## Crystals of space group Cmmm: calculated maximum atomic spin moments

For 17 crystals of space group Cmmm, we calculated the maximum atomic spin moments with SCAN, using VASP 6.6.1. The results are given below. All structures used here were relaxed beforehand with PBEsol. The mean atomic mass follows from the formula alone and does not depend on the calculations.

| crystal | mean atomic mass (u) | max. spin moment of an atom (μB) |
|---|---|---|
| NbFeSe2O2 | 56.45 | 3.5 |
| MnFeCo | 56.57 | 2.9 |
| TiTaO4 | 48.80 | 0.5 |
| AlFeCo2 | 50.17 | 2.9 |
| NbMnO4 | 35.31 | 3.6 |
| Mn3Ni2Pt | 79.55 | 3.8 |
| Fe7Pt | 73.25 | 2.9 |
| TiVO4 | 27.13 | 1.0 |
| Fe2GeO | 50.08 | 2.9 |
| NbRuO4 | 43.00 | 0.8 |
| Fe2Ni9Pt | 69.58 | 3.1 |
| TiPt2 | 146.01 | 0.5 |
| MnCo2Ni5 | 58.28 | 3.4 |
| Co3Cu2Pt | 83.16 | 2.0 |
| Al5CoNi4 | 42.86 | 1.0 |
| Fe3Ni2Pt | 80.00 | 3.0 |
| Fe2Co3Pt | 80.59 | 2.9 |

The mean maximum atomic spin moment is 0.7 μB among the 3 crystals that contain titanium and 2.8 μB among the rest. Across these crystals, the mean atomic mass does not follow the maximum atomic spin moment in any clear way.